### Crystals of space group Pmmm that contain selenium: density and lattice parameter a

9 crystals of space group Pmmm that contain selenium were calculated with PBE in CP2K. The table gives their density and lattice parameter a. Mean atomic mass comes from the formula, not from the calculations.

```
crystal      density (g/cm³)  a (Å)  mean atomic mass (u)
Sn2Pb2Te3Se              7.0   4.53                   139
Cd2Pb2Te3Se              7.4   4.41                   138
Pb2SeS                   7.5   4.33                   131
Ge2Pb2Te3Se              7.0   4.40                   128
Zn2Pb2Te3Se              7.2   4.31                   126
SnPb3Se2S2               7.1   4.31                   120
Mg2Pb2Te3Se              6.3   4.39                   116
Sc2ZrAs2Se2              5.1   5.41                    70
Sc2ZrAs2SeS              4.7   5.32                    63
```

Pb2SeS has the highest density in the table, 7.5 g/cm³, and Sc2ZrAs2SeS the lowest, 4.7 g/cm³. The mean atomic mass and the density tend to increase together across the table.

Counterexample: Sn2Pb2Te3Se, mean atomic mass 139 u, density 7.0 g/cm³, against Zn2Pb2Te3Se, mean atomic mass 126 u, density 7.2 g/cm³. The mean atomic mass is higher for Sn2Pb2Te3Se, the density lower. To get density, divide the mean atomic mass by the volume per atom. If the mass is in u and the volume in Å³, a factor of 1.6605 gives g/cm³. The 5 crystals that contain tellurium have a mean density of 7.0 g/cm³, the others one of 6.1 g/cm³.